This table covers bulk modulus, formation energy and longitudinal speed of sound for 10 crystals of space group C222. The numbers come from calculations. They were run in SevenNet with SevenNet-l3i5.

| crystal | bulk modulus (GPa) | formation energy (eV/atom) | longitudinal speed of sound (km/s) |
|---|---|---|---|
| Hf2CoNi3Si4 | 199.42 | -0.7713 | 5.6 |
| ZrHfGe2O8 | 164.28 | -2.4144 | 6.3 |
| YCoNi3B | 159.46 | -0.4437 | 5.7 |
| Ta3Si2Ge4 | 155.92 | -0.2955 | 5.0 |
| HfTa2Ge6 | 130.83 | -0.3138 | 4.6 |
| TiCr2Ge6 | 119.18 | -0.1270 | 5.1 |
| Al3SbAs2 | 60.31 | -0.3595 | 5.1 |
| CoNiSn8 | 58.98 | -0.0873 | 3.1 |
| NiAuSn8 | 45.87 | -0.0916 | 2.7 |
| AlGaIn4Bi4P2 | 42.04 | -0.0129 | 3.2 |

ZrHfGe2O8 has the highest longitudinal speed of sound in the table, at 6.3 km/s. NiAuSn8 has the lowest, at 2.7 km/s. A higher longitudinal speed of sound mostly goes with a lower formation energy. The link is not strict. TiCr2Ge6 and HfTa2Ge6 break this trend. TiCr2Ge6 has the higher longitudinal speed of sound of the two, 5.1 km/s against 4.6 km/s. Yet its formation energy is higher: -0.1270 eV/atom against -0.3138 eV/atom. AlGaIn4Bi4P2 and NiAuSn8 likewise go against the tendency. The longitudinal speed of sound of AlGaIn4Bi4P2 is 3.2 km/s, and that of NiAuSn8 is 2.7 km/s. The higher longitudinal speed of sound belongs to AlGaIn4Bi4P2. Even so, AlGaIn4Bi4P2 has the higher formation energy. Its value is -0.0129 eV/atom, compared with -0.0916 eV/atom for NiAuSn8. Averages help here. The 3 crystals that contain hafnium reach a mean longitudinal speed of sound of 5.5 km/s. The rest give a mean of 4.3 km/s.